## Density and volume per atom across crystals of space group R3m

For this table we took 9 crystals of space group R3m and ran PET-OMAD-S calculations in UPET to get their density and volume per atom. The mean atomic mass in the table was not a calculated result. It followed directly from the formula.

| crystal | density (g/cm³) | mean atomic mass (u) | volume per atom (Å³) |
|---|---|---|---|
| Ga3PO7 | 4.77 | 32.0 | 11.1 |
| Al2In3N5 | 5.79 | 46.8 | 13.4 |
| Zr2HfTi2N5 | 8.16 | 52.7 | 10.7 |
| Si2Ge3 | 4.22 | 54.8 | 21.5 |
| Zr3C2 | 6.40 | 59.5 | 15.4 |
| Al3In2As4N | 4.68 | 62.4 | 22.2 |
| Mg5Hg3Se4S4 | 4.79 | 73.0 | 25.3 |
| CdSnSbP | 5.36 | 96.0 | 29.7 |
| TlSbPBr | 6.61 | 109.3 | 27.5 |

The largest volume per atom in the table belonged to CdSnSbP (29.7 Å³), and the smallest volume per atom belonged to Zr2HfTi2N5 (10.7 Å³). There was a rough trend: a higher mean atomic mass tended to come with a larger volume per atom.

An exception we marked was Zr2HfTi2N5. Its mean atomic mass of 52.7 u was higher than the 32.0 u of Ga3PO7, but its volume per atom of 10.7 Å³ came out smaller than the 11.1 Å³ of Ga3PO7. When we split the table, the 3 crystals that contain nitrogen averaged a volume per atom of 15.4 Å³ and the rest one of 21.8 Å³. Calculations of this sort did not show which of these crystals can be made, and some of them have only ever existed on paper.